Calculated elastic constant C33, mean nearest-neighbour distance and elastic constant C12 for crystals of space group P4/mmm that contain silicon

The table below lists the elastic constant C33, mean nearest-neighbour distance and elastic constant C12 of 10 crystals of space group P4/mmm that contain silicon, calculated with PET-OMAD-S in UPET 0.3.1.

```json
[
  {"crystal": "W2SiC", "C33 (GPa)": 497.67, "mean nearest-neighbour distance (Å)": 2.338, "C12 (GPa)": 309},
  {"crystal": "Ta3Si5", "C33 (GPa)": 210.90, "mean nearest-neighbour distance (Å)": 2.742, "C12 (GPa)": 272},
  {"crystal": "MoSiN2", "C33 (GPa)": 403.20, "mean nearest-neighbour distance (Å)": 2.103, "C12 (GPa)": 271},
  {"crystal": "Co2RuSi3", "C33 (GPa)": 414.02, "mean nearest-neighbour distance (Å)": 2.417, "C12 (GPa)": 211},
  {"crystal": "Nb2SiN", "C33 (GPa)": 393.99, "mean nearest-neighbour distance (Å)": 2.380, "C12 (GPa)": 207},
  {"crystal": "Nb2SiC", "C33 (GPa)": 424.57, "mean nearest-neighbour distance (Å)": 2.393, "C12 (GPa)": 198},
  {"crystal": "VWSi4", "C33 (GPa)": 454.60, "mean nearest-neighbour distance (Å)": 2.538, "C12 (GPa)": 135},
  {"crystal": "InAg6Si", "C33 (GPa)": 120.76, "mean nearest-neighbour distance (Å)": 2.837, "C12 (GPa)": 96},
  {"crystal": "La6MgSi", "C33 (GPa)": 51.91, "mean nearest-neighbour distance (Å)": 3.358, "C12 (GPa)": 35},
  {"crystal": "Y6SiPbC2", "C33 (GPa)": 190.13, "mean nearest-neighbour distance (Å)": 2.595, "C12 (GPa)": 26}
]
```

The mean nearest-neighbour distance ranged from 2.103 Å for MoSiN2 to 3.358 Å for La6MgSi. Crystals with a higher elastic constant C33 mostly had a smaller mean nearest-neighbour distance, though not in every case. VWSi4 and MoSiN2 went against the tendency. The elastic constant C33 was higher for VWSi4 (454.60 GPa) than for MoSiN2 (403.20 GPa), while the mean nearest-neighbour distance of VWSi4 (2.538 Å) was larger than that of MoSiN2 (2.103 Å).